Calculations with VASP at the PBE level furnish the substitution energy and maximum gap near the Fermi level of the 10 point defects in crystals that contain iodine collected in the following table.

| crystal | crystal structure | defect | substitution energy (eV) | max. gap near the Fermi level (eV) |
|---|---|---|---|---|
| Cs2SnI6 | Fm-3m | Ti-doped, cell of 36 atoms | -2.0 | 0.4 |
| CuI | zinc blende | Se-doped, cell of 32 atoms | 0.1 | 1.1 |
| BiSeI | Pnma | Sb-doped, cell of 24 atoms | 0.3 | 1.5 |
| Cs3La3Si2I4 | Cc | Ca-doped, cell of 24 atoms | 0.3 | 0.6 |
| GaCuI4 | I-4 | Sn-doped, cell of 30 atoms | 0.9 | 1.2 |
| CdI2 | – | Ga-doped, sheet, cell of 36 atoms | 0.9 | 1.2 |
| LiI | NiAs type | S-doped, cell of 48 atoms | 2.0 | 4.2 |
| CsRb3ICl3 | Pm-3m | Se-doped, cell of 32 atoms | 2.4 | 3.6 |
| PbIF | – | Au-doped, sheet, cell of 24 atoms | 2.4 | 1.2 |
| RbI | CsCl type | Te-doped, cell of 32 atoms | 2.5 | 2.7 |

- No crystal in the table exceeds Te-doped RbI in substitution energy (2.5 eV), and none falls below Ti-doped Cs2SnI6 (-2.0 eV).
- There is a general tendency for the maximum gap near the Fermi level to be larger in those crystals whose substitution energy is higher.
- Compare Sn-doped GaCuI4 with Sb-doped BiSeI. With 0.9 eV against 0.3 eV, Sn-doped GaCuI4 has a higher substitution energy, yet its maximum gap near the Fermi level of 1.2 eV is smaller than the 1.5 eV of Sb-doped BiSeI.

Each defect is treated as neutral, with its energy referred to the pure elements as the source or sink of atoms.